For 10 crystals that contain indium, the table gives the Debye temperature and density as obtained from PBEsol calculations carried out with VASP.

| crystal | elastic Debye temperature (K) | density (g/cm³) |
|---|---|---|
| GaIn2Bi3 (I-4m2) | 146 | 7.16 |
| In5As4P (Imm2) | 247 | 5.43 |
| GaIn2P3 (I-4m2) | 328 | 4.61 |
| YInO3 (R3c) | 426 | 6.19 |
| In2Ag2TeSe3 (C2) | 171 | 5.87 |
| Ga3InSbAs2P (Pmm2) | 300 | 5.27 |
| GaInN2 (I-42d) | 473 | 6.65 |
| In2Te3 (Imm2) | 153 | 5.80 |
| Sc2InN3 (Immm) | 679 | 5.85 |
| Zn2InPN4 (I-4) | 551 | 6.01 |

For these crystals, the density and the Debye temperature appear to be unrelated. The 4 crystals that contain phosphorus have a mean density of 5.33 g/cm³, compared with 6.25 g/cm³ for the rest.

Although the density is almost equal for In2Ag2TeSe3 (5.87 g/cm³) and Sc2InN3 (5.85 g/cm³), the Debye temperature differs markedly, 171 K against 679 K. The highest density in the table belongs to GaIn2Bi3 (7.16 g/cm³), the lowest to GaIn2P3 (4.61 g/cm³).